This table covers 6 crystals that contain phosphorus. Its columns give the estimated Vickers hardness, density, Debye temperature and elastic constant C11, computed with AM05 using SIESTA.

```
crystal	structure	estimated Vickers hardness (GPa)	density (g/cm³)	elastic Debye temperature (K)	C11 (GPa)
BP	zinc blende	24	2.9	1051	333.18
GaB3P4	P-43m	17	3.4	784	257.12
GaBP2	P-4m2	13	3.8	622	233.63
GaP	zinc blende	8	4.1	439	134.59
Ga2SbP	P-4m2	6	4.9	319	121.14
Al2SbP	P-4m2	6	3.4	370	122.58
```

In the table, Ga2SbP has the highest density. That value is 4.9 g/cm³. At the other end sits BP, with 2.9 g/cm³. Now compare the elastic constant C11 with the density. Crystals whose elastic constant C11 is higher mostly have a lower density. This is a tendency, not a strict rule. Compare GaBP2 with Al2SbP. The elastic constant C11 is 233.63 GPa for GaBP2 and 122.58 GPa for Al2SbP. The density is 3.8 g/cm³ for GaBP2 and 3.4 g/cm³ for Al2SbP. So here the trend breaks, since the density of GaBP2 is higher. 3 of the crystals contain boron. Their average density comes to 3.4 g/cm³. The other crystals average 4.1 g/cm³.